Using UPET with PET-OMat-S, I obtained the formation energy, mean nearest-neighbour distance and density of 18 crystals of space group P2_13, listed in the table below.

```
crystal	formation energy (eV/atom)	mean nearest-neighbour distance (Å)	density (g/cm³)
FeSi	-0.515	2.266	6.342
CoSi	-0.613	2.306	6.653
FeGe	-0.090	2.360	8.419
CoSbS	-0.357	2.391	7.114
GaFe	-0.059	2.431	7.866
NiSbS	-0.310	2.437	6.711
PtSi	-0.444	2.465	12.057
IrSi	-0.588	2.467	13.425
RhGe	-0.502	2.479	9.781
AlIr	-0.795	2.503	12.766
MoGe	-0.116	2.518	8.972
PdSi	-0.371	2.586	7.694
TiGe	-0.488	2.637	6.069
CuGe	0.179	2.639	7.424
PdSbSe	-0.406	2.665	7.703
MgPt	-0.712	2.668	11.064
RhSn	-0.448	2.721	10.450
MnPb	0.445	2.869	10.181
```

In this table I see no clear relation between the density and the formation energy. The lowest formation energy in this set is that of AlIr (−0.795 eV/atom), and the highest is that of MnPb (0.445 eV/atom).